### Table of formation energies for crystals of space group P4_2/mcm

The following formation energies of 8 crystals of space group P4_2/mcm were calculated with GPAW at the r2SCAN level. Unlike the other columns, the mean atomic mass follows directly from the formula. Whether all of these crystals can be made is beyond what such calculations show. A few exist only as computed structures.

```
crystal,formation energy (eV/atom),mean atomic mass (u)
K2TiAg2Te4,-0.82,95
FeGePb,0.31,112
Sb2O3,-1.01,58
Sc2O3,-3.40,28
Cs2TiAg2Te4,-0.89,116
LaAl2BiO6,-2.89,50
Bi2O3,-1.10,93
Y2O3,-3.54,45
```

- The formation energy of FeGePb, 0.31 eV/atom, is the highest formation energy listed, while that of Y2O3, -3.54 eV/atom, is the lowest formation energy.
- A higher mean atomic mass generally goes with a higher formation energy across these crystals.
- The tendency does not hold for Cs2TiAg2Te4 and K2TiAg2Te4. With a higher mean atomic mass (116 u against 95 u), Cs2TiAg2Te4 still has a lower formation energy (-0.89 eV/atom against -0.82 eV/atom).
- The 5 crystals that contain oxygen have a mean formation energy of -2.39 eV/atom, the others one of -0.47 eV/atom.